This data set contains 7 aluminium-doped crystals. For each, the unnamed code with r2SCAN provides the calculated distance to the site's neighbours, change in volume per atom and substitution energy.

```
crystal   crystal structure                      defect  mean distance to neighbours (Å)  change in volume (%)  substitution energy (eV)
Si3SnO8                Immm  Al-doped, cell of 48 atoms                            1.898                 1.074                     0.679
Si9Ge                   R3m  Al-doped, cell of 40 atoms                            2.430                 0.676                     0.953
Mo5Si3               I4/mcm  Al-doped, cell of 48 atoms                            2.593                 0.384                     0.529
Ga6Sb5As                 Cm  Al-doped, cell of 36 atoms                            2.668                 0.004                    -0.065
Ge15Sn                 P3m1  Al-doped, cell of 48 atoms                            2.474                -0.080                     0.121
GaAg3            Cu3Au type  Al-doped, cell of 32 atoms                            2.868                -0.288                    -0.168
HgTe                 P3_221  Al-doped, cell of 24 atoms                            2.624                -1.307                    -0.083
```

- The change in volume per atom ranges from -1.307 % for Al-doped HgTe to 1.074 % for Al-doped Si3SnO8.
- The data show a tendency for the change in volume per atom to follow the substitution energy, so crystals with a higher substitution energy mostly show a larger change in volume per atom.
- Al-doped Si9Ge and Al-doped Si3SnO8 run against this tendency: Al-doped Si9Ge has the higher substitution energy (0.953 eV against 0.679 eV), yet its change in volume per atom is smaller (0.676 % against 1.074 %).
- Averaged over the 3 crystals that contain silicon, the change in volume per atom comes to 0.711 %. The other crystals give a mean of -0.418 %.

The data set treats every defect as neutral and takes the pure elements as the source and sink of exchanged atoms.